**Calculated formation energy and band gap for crystals of space group P-3m1 that contain fluorine**

For this comparison I took 13 crystals of space group P-3m1 that contain fluorine and calculated their formation energy and band gap with PBEsol, using GPAW. No calculation lies behind the mean atomic mass. The formula fixes it.

| crystal | formation energy (eV/atom) | band gap (eV) | mean atomic mass (u) |
|---|---|---|---|
| Cs2HfF6 | -3.440 | 7.38 | 62.03 |
| Cs2NaF3 | -2.580 | 5.47 | 57.63 |
| Cs2SnF6 | -2.789 | 5.64 | 55.39 |
| Cs2NbF6 | -2.993 | 0.00 | 52.52 |
| Cs2ZrF6 | -3.445 | 7.11 | 52.34 |
| Ba2CaF6 | -3.846 | 6.39 | 47.64 |
| Cs2TiF6 | -3.283 | 5.03 | 47.52 |
| KAgF2 | -1.703 | 1.62 | 46.24 |
| Ca2PbF6 | -3.382 | 4.60 | 44.59 |
| BaZn2F6 | -2.646 | 3.65 | 42.45 |
| Rb2ZrF6 | -3.420 | 7.03 | 41.79 |
| K2RhF6 | -2.182 | 0.00 | 32.79 |
| K3Mg2CdF9 | -2.988 | 5.31 | 29.95 |

The band gap and the formation energy largely move against each other: the larger the one, the lower the other, as a rule. The tendency does not hold for Cs2NaF3 compared with Cs2NbF6. Although the band gap of Cs2NaF3 is larger (5.47 eV against 0.00 eV), its formation energy, -2.580 eV/atom, is higher than the -2.993 eV/atom of Cs2NbF6. The 3 crystals that contain potassium have a mean band gap of 2.31 eV, the others one of 5.23 eV.